For 7 films with (11-20) faces that contain sulfur, the table reports the minimum direct gap, ionisation energy and electron affinity as calculated with PBE+D3 in SIESTA 5.4.2. A separate method, PBEsol, supplies the relaxed crystal structures used here.

| crystal | crystal structure | film | minimum direct gap (eV) | ionisation energy (eV) | electron affinity (eV) |
|---|---|---|---|---|---|
| Mg5SeS4(11-20) | R3m | 8.1 Å | 3.213 | 6.2 | 2.99 |
| Cd5Te4S(11-20) | R3m | 4.5 Å | 2.310 | 5.4 | 3.05 |
| Mg2Cd2HgS5(11-20) | R3m | 8.2 Å | 2.074 | 5.8 | 3.77 |
| MgZn3HgS5(11-20) | R3m | 7.8 Å | 2.270 | 5.9 | 3.67 |
| Zn5Se2S3(11-20) | R3m | 7.7 Å | 2.807 | 6.1 | 3.27 |
| ZnCd3Se2S2(11-20) | R3m | 4.1 Å | 2.443 | 5.9 | 3.50 |
| MgCdTeS(11-20) | P3m1 | 8.6 Å | 2.133 | 5.7 | 3.59 |

Mg5SeS4(11-20) shows the highest ionisation energy in the table, at 6.2 eV, while Cd5Te4S(11-20) shows the lowest ionisation energy, at 5.4 eV. In most pairs of crystals, the one with the higher ionisation energy also has the larger minimum direct gap. One exception involves Mg2Cd2HgS5(11-20) and Cd5Te4S(11-20). The ionisation energy of Mg2Cd2HgS5(11-20) (5.8 eV) exceeds that of Cd5Te4S(11-20) (5.4 eV), while its minimum direct gap (2.074 eV) is smaller than that of Cd5Te4S(11-20) (2.310 eV). The mean ionisation energy is 6.1 eV for the 3 crystals that contain selenium and 5.7 eV for all other entries.